### Table of calculated Debye temperature and volume per atom: crystals that contain chlorine

Calculations with PET-MAD-S 1.6 in UPET were carried out for 9 crystals that contain chlorine. The resulting Debye temperature and volume per atom are summarized in the table.

| crystal | structure | elastic Debye temperature (K) | volume per atom (Å³) |
|---|---|---|---|
| LiScNCl | R3m | 531.35 | 14.06 |
| Na8Tl2Br2ClF7 | Pm | 239.49 | 17.95 |
| Th2BrN2Cl | P2_1/m | 270.49 | 20.59 |
| Cs2AgAsCl6 | Fm-3m | 204.16 | 28.42 |
| SrCl2 | fluorite | 240.45 | 28.44 |
| SrPbCl4 | R-3m | 196.66 | 28.59 |
| K5PS4Cl2 | Amm2 | 194.90 | 30.51 |
| Ba4P2ClF | C2/m | 197.07 | 32.85 |
| Cs4PCl | P-6m2 | 113.16 | 40.28 |

Across the table, a higher Debye temperature mostly coincides with a smaller volume per atom. The tendency does not hold for Th2BrN2Cl and Na8Tl2Br2ClF7. With a Debye temperature of 270.49 K, Th2BrN2Cl exceeds Na8Tl2Br2ClF7 (239.49 K), but its volume per atom, 20.59 Å³, is larger than that of Na8Tl2Br2ClF7, 17.95 Å³. The 3 crystals that contain phosphorus have a mean Debye temperature of 168.38 K, compared with 280.43 K for the remaining crystals.